Each row of the table belongs to one of 6 crystals of space group P4/nmm that contain iodine and gives volume per atom and lattice parameter c, calculated with MACE-MPA-0+D3(BJ) in MACE.

| crystal | volume per atom (Å³) | c (Å) |
|---|---|---|
| AgI | 30.23 | 6.409 |
| LaIO | 25.35 | 8.973 |
| NdIO | 24.58 | 8.995 |
| BiIO | 23.99 | 9.027 |
| LuIO | 21.87 | 9.144 |
| YIO | 23.89 | 9.357 |

The volume per atom and the lattice parameter c tend to move in opposite directions: a crystal whose volume per atom is larger usually has a smaller lattice parameter c. Against the trend, the lattice parameter c of YIO (9.357 Å) is larger than that of LuIO (9.144 Å), even though the volume per atom of YIO is larger, 23.89 Å³ against 21.87 Å³. With 9.357 Å, YIO has the largest lattice parameter c in the table, while AgI has the smallest, 6.409 Å.